Comparing crystals that contain palladium by net spin moment per atom, density and volume per atom

Using VASP and PBE, we calculated the net spin moment per atom, density and volume per atom for 13 crystals that contain palladium, and the table shows the results. The mean atomic mass is simply worked out from the formula, not calculated like the other properties.

<table>
<tr><th>crystal</th><th>structure</th><th>mean atomic mass (u)</th><th>net moment per atom (μB)</th><th>density (g/cm³)</th><th>volume per atom (Å³)</th></tr>
<tr><td>Fe8Co7Pd</td><td>P4/mmm</td><td>60.36</td><td>2.165</td><td>8.5</td><td>11.770</td></tr>
<tr><td>Fe3NiPdPt</td><td>Pmm2</td><td>87.95</td><td>1.650</td><td>11.1</td><td>13.116</td></tr>
<tr><td>Fe2Co3Ni2Pd</td><td>Pmm2</td><td>64.04</td><td>1.508</td><td>9.1</td><td>11.712</td></tr>
<tr><td>SmGa3Pd</td><td>I-4m2</td><td>93.19</td><td>1.172</td><td>7.8</td><td>19.788</td></tr>
<tr><td>Fe2Ni3Pd2Ir</td><td>Pmm2</td><td>86.60</td><td>1.171</td><td>11.2</td><td>12.881</td></tr>
<tr><td>CoPd</td><td>Imma</td><td>82.68</td><td>1.077</td><td>10.3</td><td>13.321</td></tr>
<tr><td>MnCoNi3Pd3</td><td>P4mm</td><td>76.15</td><td>1.046</td><td>9.7</td><td>13.012</td></tr>
<tr><td>Co2NiPdPt2</td><td>C2/m</td><td>112.19</td><td>0.931</td><td>13.9</td><td>13.377</td></tr>
<tr><td>Ni5Pd</td><td>P-6m2</td><td>66.65</td><td>0.602</td><td>9.4</td><td>11.823</td></tr>
<tr><td>Co2Ni2Cu3Pd</td><td>Pmm2</td><td>66.54</td><td>0.569</td><td>9.3</td><td>11.895</td></tr>
<tr><td>Ni3Pd2</td><td>R-3m</td><td>77.78</td><td>0.534</td><td>10.0</td><td>12.898</td></tr>
<tr><td>Ni3Au2Pd2Pt</td><td>Fmm2</td><td>122.24</td><td>0.314</td><td>13.9</td><td>14.584</td></tr>
<tr><td>Co4NiPdGe2O8</td><td>C2/m</td><td>42.13</td><td>0.029</td><td>6.7</td><td>10.438</td></tr>
</table>

Of all the crystals here, SmGa3Pd has the largest volume per atom (19.788 Å³) and Co4NiPdGe2O8 the smallest (10.438 Å³). Look down the table and a trend appears: crystals whose mean atomic mass is higher usually have a volume per atom that is larger. The trend does not hold for Fe2Ni3Pd2Ir and MnCoNi3Pd3. With 86.60 u against 76.15 u, Fe2Ni3Pd2Ir is the one whose mean atomic mass is higher, but its volume per atom is smaller (12.881 Å³ against 13.012 Å³). Split the table in two. The 10 crystals that contain nickel average 12.574 Å³ in volume per atom, the others 14.960 Å³.